# Crystals that contain aluminium: net spin moments per atom

This section reports net spin moments per atom of 12 crystals that contain aluminium, computed with PBEsol in SIESTA 5.4.2. All calculations used geometries relaxed beforehand with PBE. The column of mean atomic mass is included for reference and is determined by composition alone.

```
crystal     structure  net moment per atom (μB)  mean atomic mass (u)
Al7Co4Ag3        P3m1                     0.221                 53.44
Al2Ga2Fe7       P-6m2                     1.338                 53.12
AlCo3           P-3m1                     0.000                 50.95
La2AlRuO6      P4/mmm                     0.064                 50.19
Al2Fe2Co         C2/m                     1.145                 44.92
La3MnAl2O9     P4/mmm                     0.252                 44.64
La3TiAl2O9     P4/mmm                     0.048                 44.17
Al2CoNi          Cmcm                     0.000                 42.90
VMnAlC          P-3m1                     0.556                 36.22
VMnAlC          P-6m2                     0.334                 36.22
TiAl5           P-62m                     0.325                 30.46
Al4CdCuO8       F-43m                     0.068                 29.42
```

In these data the net spin moment per atom is not a useful indicator of the mean atomic mass. The results say nothing about whether every crystal listed can be produced. Some of them exist only on paper.